**A table of band gaps for crystals of space group P-4m2 that contain selenium**

Using VASP with HSE06, the band gaps were calculated for 11 crystals of space group P-4m2 that contain selenium. The table below shows what came out. Before these calculations, the crystal structures had been relaxed with r2SCAN. We should keep in mind that the mean atomic mass is not a calculated result. It is simply read off from the formula.

```
crystal      band gap (eV)  mean atomic mass (u)
Zn2SeS                 2.8                    60
MgBeSe2                3.7                    48
In3AgSe2N2             0.0                    80
Al3AuAs2Se2            1.5                    73
MgZnSe2                2.9                    62
Al3CuAs2Se2            2.1                    57
Sr2CdSe2F2             2.9                    69
LiAl3As2Se2            2.6                    49
Mg4Te3Se               3.0                    70
Mg2SeS                 3.9                    40
Cd4Te3Se               1.4                   114
```

Of all the crystals in the table, Mg2SeS has the largest band gap, at 3.9 eV, and In3AgSe2N2 has the smallest band gap, at 0.0 eV. As a rule, crystals with a larger band gap have a lower mean atomic mass, though the rule does not hold in every case.

One exception is given by Mg4Te3Se and Al3CuAs2Se2, with values of band gap of 3.0 eV and 2.1 eV and values of mean atomic mass of 70 u and 57 u. Here the crystal with the larger band gap, Mg4Te3Se, has the higher mean atomic mass. Taking the mean band gap over the 4 crystals that contain magnesium gives 3.4 eV. For the remaining crystals, the mean is 1.9 eV.